## Films with (11-20) faces: surface energy, band gap and mean nearest-neighbour distance

Ran 10 films with (11-20) faces in GPAW 26.7.0 with PBEsol. The table lists the resulting surface energy, band gap and mean nearest-neighbour distance.

```
crystal          crystal structure   film  surface energy (J/m²)  band gap (eV)  mean nearest-neighbour distance (Å)
MgGeN2(11-20)                 P3m1  9.6 Å                   1.18            0.8                                1.866
LiAgCl2(11-20)                 R3m  6.0 Å                   0.15            2.9                                2.358
CoCu2(11-20)             CdI2 type  3.7 Å                   2.19            0.0                                2.377
CdSnP2(11-20)                 P3m1  6.2 Å                   0.55            0.1                                2.474
IrRu(11-20)                   R-3m  4.0 Å                   3.29            0.0                                2.510
GaIn2As3(11-20)               P3m1  8.4 Å                   0.54            1.0                                2.534
ZnAlSbTe(11-20)                R3m  4.3 Å                   0.42            1.8                                2.588
SnPb2Se3(11-20)              P-3m1  8.6 Å                   0.34            0.7                                2.803
BaSn5(11-20)                P6/mmm  5.3 Å                   0.45            0.0                                3.089
Y2In(11-20)               P6_3/mmc  8.0 Å                   1.08            0.0                                3.147
```

Largest value of surface energy is for IrRu(11-20) (3.29 J/m²). Smallest is for LiAgCl2(11-20) (0.15 J/m²). Crystals with a higher surface energy mostly have a smaller band gap. Not without exceptions. Compare MgGeN2(11-20) and BaSn5(11-20). MgGeN2(11-20) has the higher surface energy, 1.18 J/m² against 0.45 J/m². But its band gap is larger, 0.8 eV against 0.0 eV.